The volume per atom and density of crystals of space group R-3m that contain rhodium

For 7 crystals of space group R-3m that contain rhodium, the volume per atom and density were calculated with PBEsol using GPAW, and the results are gathered in the following table.

| crystal | volume per atom (Å³) | density (g/cm³) |
|---|---|---|
| PdRh | 14.09 | 12.3 |
| CuRh | 12.75 | 10.8 |
| Rh4AsP | 14.62 | 9.8 |
| Rh4SiAs | 14.87 | 9.6 |
| TiRh | 14.90 | 8.4 |
| AlRh | 13.93 | 7.7 |
| CuRhO2 | 11.71 | 7.0 |

Of all the crystals listed, TiRh shows the largest volume per atom (14.90 Å³), while the smallest volume per atom belongs to CuRhO2 (11.71 Å³). For the crystals considered here, knowing the density says little about the volume per atom, as no consistent relation between them can be seen. If the mean atomic mass is expressed in u and the volume per atom in Å³, their ratio multiplied by 1.6605 gives the density of the crystal in g/cm³.